## Crystals that contain oxygen, computed formation energy and volume per atom

For 11 crystals that contain oxygen, formation energy and volume per atom were calculated with r2SCAN, using GPAW 26.7.0. The results are tabulated below. The mean atomic mass column comes from the chemical formula, not from the calculations.

| crystal | formation energy (eV/atom) | mean atomic mass (u) | volume per atom (Å³) |
|---|---|---|---|
| CuBiO2 (P2_1/m) | −0.95 | 76.1 | 16.1 |
| RbO (P-62m) | −1.09 | 50.7 | 21.0 |
| Na2PbO2 (C2/c) | −1.30 | 57.0 | 19.2 |
| CsZnAs3O6 (R3) | −1.40 | 47.2 | 18.6 |
| AlInO3 (cubic perovskite) | −2.05 | 38.0 | 9.9 |
| ScTaN2O (Cmmm) | −2.11 | 54.0 | 16.3 |
| AlFeO3 (R3c) | −2.39 | 26.2 | 9.4 |
| HfSiGe2O8 (Immm) | −2.44 | 40.0 | 9.8 |
| B2O3 (P3_121) | −2.54 | 13.9 | 9.1 |
| Nb3MoO8 (Cmmm) | −2.62 | 41.9 | 11.7 |
| CaTiO3 (cubic perovskite) | −3.36 | 27.2 | 11.5 |

Volume per atom is largest for RbO, at 21.0 Å³, and smallest for B2O3, at 9.1 Å³. In most pairs of crystals, the one with the higher mean atomic mass also has the larger volume per atom. CuBiO2 and RbO go against this tendency. CuBiO2 has the higher mean atomic mass (76.1 u against 50.7 u), yet its volume per atom is smaller: 16.1 Å³ against 21.0 Å³.